Elastic constant C13, maximum zone-centre phonon frequency without LO shift and bulk modulus for a set of crystals that contain cobalt

This table holds 16 crystals that contain cobalt. For each one it gives the elastic constant C13, maximum zone-centre phonon frequency without LO shift and bulk modulus, as calculated with EAM in LAMMPS 22 Jul 2025.

```
crystal    structure  C13 (GPa)  max. phonon at Γ, no LO shift (cm⁻¹)  bulk modulus (GPa)
FeCoPd2        I-4m2     168.43                                241.80              188.96
Co2NiAg       I4/mmm     130.25                                259.45              146.99
CoNi2Pd       I4/mmm     139.95                                279.01              161.86
Fe2Co2Pd3       I4mm     166.17                                283.79              179.36
CoCu5         P4/mmm     113.60                                286.80              133.11
Fe8Co7Ni      P4/mmm     163.98                                287.41              179.28
CoCu5          P-3m1      79.77                                287.80              135.73
Ti3Co4        I4/mmm     131.36                                288.23              139.07
Fe4Co5Ni      P4/mmm     167.42                                288.40              179.33
FeCo4         I4/mmm     150.77                                293.20              163.24
Co2Ni2Ag        R-3m      93.42                                295.09              143.93
CoNiCu2        I-4m2     121.70                                301.17              145.70
Fe4CoNi5      P4/mmm     129.86                                305.26              146.89
Co2Ni3Cu2        R3m      83.01                                309.58              154.98
FeCoNi2        I-4m2     144.60                                312.57              160.28
TiTaCo6       P4/mmm     157.04                                324.54              185.02
```

In most cases, a crystal with a higher bulk modulus also has a higher elastic constant C13. This is a tendency, not a law. Ti3Co4 and Co2Ni3Cu2 are a counterexample. With 154.98 GPa against 139.07 GPa, Co2Ni3Cu2 has the higher bulk modulus. But its elastic constant C13 is lower: 83.01 GPa, against 131.36 GPa for Ti3Co4. The mean bulk modulus is 142.38 GPa for the 4 crystals that contain copper, and 164.52 GPa for the rest. The bulk modulus is highest for FeCoPd2 (188.96 GPa) and lowest for CoCu5 (P4/mmm) (133.11 GPa).